This table reports the distance to the site's neighbours and change in volume per atom of 8 point defects in crystals that contain zinc, calculated with r2SCAN+rVV10 using the unnamed code.

| crystal | crystal structure | defect | mean distance to neighbours (Å) | change in volume (%) |
|---|---|---|---|---|
| ZnO | wurtzite | P-doped, cell of 48 atoms | 2.01 | 0.93 |
| Cu2ZnSnS4 | I-42m | O-doped, cell of 32 atoms | 2.10 | -2.55 |
| InGaZnO4 | R3m | Hf-doped, cell of 49 atoms | 2.11 | 0.72 |
| Mg2Zn3O5 | R3m | 6.67% F | 2.15 | 2.24 |
| Na2HfZnO4 | C2/m | 16.7% La | 2.35 | 2.78 |
| Cu2ZnSnSe4 | I-4 | Ag-doped, cell of 32 atoms | 2.55 | -1.02 |
| ZnCu2GeTe4 | I-4 | Li-doped, cell of 40 atoms | 2.64 | -0.16 |
| ZnTe | wurtzite | P-doped, cell of 36 atoms | 2.81 | 1.08 |

Among these crystals, Na2HfZnO4 with 16.7% La has the largest change in volume per atom, 2.78 %, and O-doped Cu2ZnSnS4 the smallest change in volume per atom, -2.55 %. No clear relation between the change in volume per atom and the distance to the site's neighbours is apparent in this table. Averaged over the 3 entries that contain copper, the change in volume per atom is -1.24 %, whereas the remaining crystals average 1.55 %.